**Table of density and band gap for crystals of space group R3m that contain selenium**

For 9 crystals of space group R3m that contain selenium, the density and band gap were calculated with AM05, using VASP, and are given below.

| crystal | density (g/cm³) | band gap (eV) |
|---|---|---|
| InAgSeS | 6.76 | 0.00 |
| GaTlSeS | 7.14 | 0.00 |
| Hg4Te3Se | 7.81 | 0.00 |
| InTlSeS | 7.09 | 0.18 |
| Pb7Se3S4 | 7.99 | 0.26 |
| GeSe | 5.71 | 0.32 |
| ZnCdSe2 | 5.46 | 0.68 |
| VCu3Se3S | 5.11 | 0.83 |
| VCu3SeS3 | 4.41 | 0.96 |

Where the density was higher, the band gap was usually smaller. The tendency did not hold for Pb7Se3S4 and InAgSeS. Pb7Se3S4 had a density of 7.99 g/cm³ and a band gap of 0.26 eV, while InAgSeS had 6.76 g/cm³ and 0.00 eV, so the higher density came with the larger band gap. No crystal in the table had a density above that of Pb7Se3S4, which was 7.99 g/cm³, or below that of VCu3SeS3, which was 4.41 g/cm³.